**Crystals that contain copper: product of resistivity and mean free path and bulk modulus**

This table holds product of resistivity and mean free path and bulk modulus for 13 crystals that contain copper. The values come from PBEsol calculations run in VASP 6.6.1.

```
crystal    structure  resistivity × mean free path (×10⁻¹⁶ Ω m²)  bulk modulus (GPa)
Cu4AuSn        F-43m                                         8.9              138.02
ZnCu       CsCl type                                         7.0              135.24
Cu2PtRh       I4/mmm                                         5.9              222.09
Zn2Cu3Pd       P-3m1                                         7.8              150.19
TiCu3          Fm-3m                                        10.1              158.18
LaCu5         P6/mmm                                        10.4              112.27
TiTaCu2         Pmmm                                         6.6              165.75
CuMo3     Cu3Au type                                         7.2              251.04
Cu2Ru           Immm                                         5.8              212.57
TiCu2Mo         Pmmm                                         6.1              179.42
Fe3Cu     Cu3Au type                                         6.3              172.77
KCu2Se2       I4/mmm                                        24.1               38.30
Al4CuIr         I422                                        11.5              137.88
```

Crystals with a larger product of resistivity and mean free path mostly have a lower bulk modulus. TiCu3 and ZnCu go against this. The product of resistivity and mean free path is 10.1 ×10⁻¹⁶ Ω m² for TiCu3 and 7.0 ×10⁻¹⁶ Ω m² for ZnCu, while the bulk modulus is 158.18 GPa for TiCu3 and 135.24 GPa for ZnCu, so TiCu3 has the higher bulk modulus despite its larger product of resistivity and mean free path.